### Change in volume per atom and maximum atomic spin moment across point defects in crystals that contain zirconium

The table below lists 15 point defects in crystals that contain zirconium with their change in volume per atom and maximum atomic spin moment, all calculated with PBE in Quantum ESPRESSO.

```
crystal	crystal structure	defect	change in volume (%)	max. spin moment of an atom (μB)
Zr2VN3	P-3m1	25% Ti	-4.3	0.020
Zr3N4	Fd-3m	16.7% Al	-3.6	0.115
ZrTiPb2O6	I4mm	Au-doped, cell of 40 atoms	-1.6	0.338
ZrTaC2	R-3m	Mn-doped, cell of 28 atoms	-1.6	2.676
SrZrO3	cubic perovskite	4.17% N	0.5	0.465
Zr2HfCrN4	R3m	Mo-doped, cell of 32 atoms	1.1	2.031
Ba2ZrTiO6	Fm-3m	8.33% N	1.2	0.537
BaSrZr2O6	I-42m	16.7% N	1.9	0.632
Li2ZrWO6	R3	16.7% N	2.0	0.532
ZrHfO4	I-4m2	Bi-doped, cell of 30 atoms	2.5	0.116
Zr3HfO8	I-42m	Y-doped, cell of 24 atoms	2.5	0.108
ZrVCN	P3m1	11.1% P	3.0	0.012
ZrO2	P4_2/nmc	Bi-doped, cell of 24 atoms	3.2	0.129
Ba2ZrPbO6	P4/mmm	As-doped, cell of 40 atoms	4.3	0.303
BaZrO3	cubic perovskite	8.33% As	10.6	0.346
```

The largest maximum atomic spin moment in the table belongs to Mn-doped ZrTaC2 (2.676 μB). The smallest maximum atomic spin moment belongs to ZrVCN with 11.1% P (0.012 μB). The change in volume per atom does not follow the maximum atomic spin moment in any clear way across this table.